**Crystals that contain aluminium, calculated elastic constant C44, elastic constant C12 and Debye temperature**

Below are the calculated elastic constant C44, elastic constant C12 and Debye temperature of 13 crystals that contain aluminium. All values were obtained with BEEF-vdW in VASP.

| crystal | structure | C44 (GPa) | C12 (GPa) | elastic Debye temperature (K) |
|---|---|---|---|---|
| NbAlPb2O6 | Fm-3m | 108 | 124.85 | 460.2 |
| Ca2NbAlO6 | Fm-3m | 105 | 104.95 | 716.7 |
| AlCuTe2 | I-42d | 31 | 36.12 | 232.8 |
| TiAl | P4/mmm | 115 | 58.87 | 558.8 |
| Sr2NbAlO6 | Fm-3m | 119 | 106.39 | 632.9 |
| Al4Co2AgRu | I4/mmm | 103 | 92.76 | 497.4 |
| Y3AlO | Pm-3m | 50 | 51.28 | 385.7 |
| Al4Co2RhRu | I4/mmm | 125 | 93.59 | 579.2 |
| AlAgTe2 | I-42d | 21 | 31.29 | 182.2 |
| AlGaIr2 | P4/mmm | 90 | 175.50 | 277.3 |
| AlGaIn2Sb4 | P-4m2 | 28 | 17.21 | 213.0 |
| AlFe | CsCl type | 140 | 136.44 | 596.8 |
| Mg2AlAgSe4 | I-42m | 24 | 39.34 | 232.1 |

The Debye temperature ranges from 182.2 K for AlAgTe2 to 716.7 K for Ca2NbAlO6. Where the Debye temperature is higher, the elastic constant C44 is usually higher as well. The tendency does not hold for Ca2NbAlO6 and Al4Co2RhRu. The Debye temperature of Ca2NbAlO6 is higher, 716.7 K against 579.2 K, but its elastic constant C44, 105 GPa, is lower than that of Al4Co2RhRu, 125 GPa. The 3 crystals that contain niobium have a mean Debye temperature of 603.3 K, the others one of 375.5 K.